### Change in volume per atom, maximum atomic spin moment and distance to the site's neighbours of point defects in crystals that contain carbon

For 6 point defects in crystals that contain carbon, the table gives the change in volume per atom, maximum atomic spin moment and distance to the site's neighbours as calculated with PBE. The calculations were run in Quantum ESPRESSO.

```
crystal,crystal structure,defect,change in volume (%),max. spin moment of an atom (μB),mean distance to neighbours (Å)
NiCO3,R-3c,16.7% N,-2.806,1.3,1.312
Hf2TiC3,P-3m1,"Mn-doped, cell of 24 atoms",-1.032,2.4,2.199
VTl2CS,P-6m2,25% Pb,-0.233,0.9,2.975
TiSiC2,R3m,"Nb-doped, cell of 28 atoms",0.732,0.1,2.045
MgCO3,R-3c,25% B,0.937,0.2,1.372
Li2CN2,I4/mmm,"Si-doped, cell of 45 atoms",5.180,0.1,1.741
```

- Looking down the columns, the crystals with the larger change in volume per atom usually have the smaller maximum atomic spin moment.
- Compare Mn-doped Hf2TiC3 and NiCO3 with 16.7% N: the change in volume per atom is larger for Mn-doped Hf2TiC3 (−1.032 %, against −2.806 %), but the maximum atomic spin moment is larger (2.4 μB, against 1.3 μB).
- The smallest change in volume per atom belongs to NiCO3 with 16.7% N, at −2.806 %. The largest belongs to Si-doped Li2CN2, at 5.180 %.